Calculated Fermi velocity and density of states near the Fermi level for crystals of space group Fm-3m

We calculated Fermi velocity and density of states near the Fermi level for 11 crystals of space group Fm-3m. The runs used PBEsol in FLEUR. Results are in the table. All geometries come from a prior relaxation with PBE. Mean atomic mass comes from the chemical formula, not from the calculations.

| crystal | mean atomic mass (u) | mean Fermi velocity (×10⁵ m/s) | DOS within 0.2 eV of the Fermi level (states/eV per atom) |
|---|---|---|---|
| ZnPb3 | 171.7 | 10.080 | 0.485 |
| Os3Si | 149.7 | 2.793 | 1.394 |
| TaNb3 | 114.9 | 5.242 | 1.503 |
| Ni3Pt | 92.8 | 2.160 | 1.809 |
| Mo3Si | 79.0 | 4.532 | 0.716 |
| Ni3Sb | 74.5 | 5.030 | 0.687 |
| Fe3Ge | 60.0 | 2.946 | 0.830 |
| Li3Pb | 57.0 | 8.259 | 0.328 |
| Fe3Si | 48.9 | 2.440 | 0.796 |
| AlFe3 | 48.6 | 2.511 | 0.889 |
| YAl3 | 42.5 | 7.244 | 0.610 |

The Fermi velocity ranges from 2.160 ×10⁵ m/s for Ni3Pt to 10.080 ×10⁵ m/s for ZnPb3. In most cases, a higher density of states near the Fermi level goes with a lower Fermi velocity. TaNb3 and Fe3Si go against this. TaNb3 has the higher density of states near the Fermi level (1.503 states/eV per atom against 0.796 states/eV per atom), yet its Fermi velocity is higher: 5.242 ×10⁵ m/s against 2.440 ×10⁵ m/s. The 3 crystals that contain iron have a mean Fermi velocity of 2.632 ×10⁵ m/s. The others average 5.668 ×10⁵ m/s.